This table gives calculated values of density, mean nearest-neighbour distance, maximum zone-centre phonon frequency without LO shift and lattice parameter b for 12 crystals of space group P2/m that contain nitrogen. The calculations were done with PET-OMat-S in UPET.

| crystal | density (g/cm³) | mean nearest-neighbour distance (Å) | max. phonon at Γ, no LO shift (cm⁻¹) | b (Å) |
|---|---|---|---|---|
| HfTaNb2N4 | 11.183 | 2.210 | 532.10 | 3.185 |
| ZrNb2MoN4 | 7.962 | 2.228 | 532.77 | 2.969 |
| TiNb2N3 | 7.200 | 2.167 | 546.59 | 3.085 |
| Zr2CrMo5N8 | 8.234 | 2.159 | 579.16 | 2.914 |
| NbMo3N4 | 8.808 | 2.182 | 584.19 | 2.870 |
| Y4Sc3AlN8 | 5.115 | 2.297 | 608.47 | 3.302 |
| ZrTi2CrN4 | 6.068 | 2.134 | 614.22 | 3.071 |
| YScGa2N4 | 5.965 | 2.213 | 615.66 | 3.234 |
| ZrTi2VN4 | 6.034 | 2.135 | 616.73 | 3.068 |
| Li4YNbN4 | 4.217 | 2.059 | 626.11 | 3.298 |
| Li4ScNbN4 | 3.780 | 2.050 | 655.52 | 3.208 |
| Al3WN4 | 7.228 | 2.039 | 686.73 | 2.824 |

Broadly speaking, where the lattice parameter b is larger, the density is lower. Compared with Al3WN4, HfTaNb2N4 has the larger lattice parameter b (3.185 Å against 2.824 Å), yet its density of 11.183 g/cm³ is higher than the 7.228 g/cm³ of Al3WN4. Averaged over the 3 crystals that contain scandium, the density is 4.953 g/cm³, compared with 7.437 g/cm³ for the remaining crystals.